The values of band gaps in this table are calculated, not measured. They come from r2SCAN+rVV10 runs in VASP 6.6.1 for 8 crystals that contain nitrogen. The crystal structures had been relaxed with PBEsol before these calculations. Unlike the other columns, the mean atomic mass follows directly from the formula.

```
crystal    structure  band gap (eV)  mean atomic mass (u)
Na2LiN3O6       Imm2           2.56                 15.91
Al3B2N5          R3m           3.58                 17.26
Si3Ge3N8         P-6           3.70                 29.59
Si3N4           P31c           5.26                 20.04
ZrHfCN            Pm           0.00                 73.93
ZrWN2          P-6m2           0.00                 75.77
HfMo2N3         Immm           0.00                 68.74
ZrHfN2         P-6m2           0.00                 74.43
```

Averaged over the 3 crystals that contain zirconium, the band gap is 0.00 eV. Averaged over all others, it is 3.02 eV. In this table, the mean atomic mass tends to be lower where the band gap is larger. Si3Ge3N8 has a larger band gap than Na2LiN3O6, at 3.70 eV against 2.56 eV. Yet its mean atomic mass is higher, at 29.59 u against 15.91 u.